# Crystals of four elements: effective electron mass and density

The table below lists the effective electron mass and density of 18 crystals of four elements, calculated with PBEsol in VASP.

```
crystal              electron mass (mₑ)  density (g/cm³)
CsRbTl2Cl6 (F-43m)                 0.25            4.179
Mg2GaAgS4 (I-42m)                  0.21            3.389
K2LiInCl6 (P4/mmm)                 0.59            2.582
K2BiSbTe4 (C2/m)                   0.14            5.391
CaZrSeO2 (P4/mmm)                  0.43            4.434
Cd2Si2SbAs3 (C2)                   0.04            5.171
Na3LiZn2S4 (Imm2)                  0.23            2.863
MgZn5Al4N8 (C2)                    0.26            4.174
ScGaIn2O6 (P-3m1)                  0.26            5.998
Al2BAsN4 (Pm)                      1.10            4.258
In2CdSe2S2 (C2)                    0.13            5.009
KNa3Te2O6 (P-3)                    1.54            3.949
Mg3CdSeS3 (Pmm2)                   0.22            3.134
Al8Sb4As3P (R3m)                   0.11            3.874
Sc3Al3Ga2N8 (P3m1)                 0.30            4.020
BaLi4Se2I2 (P4/mmm)                0.56            3.665
YSc2InN4 (P1)                      0.28            5.877
ScInSi2O7 (C2/c)                   0.46            4.200
```

The density and the effective electron mass show no clear relation in this table. Averaged over the 3 crystals that contain lithium, the density is 3.037 g/cm³, against 4.470 g/cm³ for the rest.